Using UPET 0.3.1 with PET-OMat-S, we obtained the volume per atom and density of 11 crystals of space group I-4m2, listed in the table below. The mean atomic mass listed here is derived from the formula rather than calculated.

```
crystal     volume per atom (Å³)  density (g/cm³)  mean atomic mass (u)
Si7C3                     14.798              2.6                  23.3
ZrSnS4                    26.525              3.5                  56.4
GeSb2S4                   23.492              4.5                  63.5
Al2BSb3                   26.090              4.6                  71.7
AlSb                      23.552              5.2                  74.4
GeSb2Se4                  26.796              5.6                  90.3
Zn2CdO3                   13.795              5.8                  48.5
In5Sb3N2                  26.887              6.0                  96.7
ZrHfSiGeO8                11.523              6.0                  41.5
GeSb2Te4                  32.447              6.0                 118.1
MnCuSb                    18.965              7.0                  80.1
```

The table shows a tendency for the volume per atom to rise along with the mean atomic mass. Compare MnCuSb and ZrSnS4: the mean atomic mass is 80.1 u for MnCuSb and 56.4 u for ZrSnS4, while the volume per atom is 18.965 Å³ and 26.525 Å³. Against the tendency, the volume per atom of MnCuSb is smaller. The volume per atom spans from 11.523 Å³ for ZrHfSiGeO8 to 32.447 Å³ for GeSb2Te4. The mean volume per atom is 25.461 Å³ for the 7 crystals that contain antimony and 16.660 Å³ for the remaining ones. Going down the group in the series GeSb2S4 23.492 Å³, GeSb2Se4 26.796 Å³, GeSb2Te4 32.447 Å³, the volume per atom increases at every step.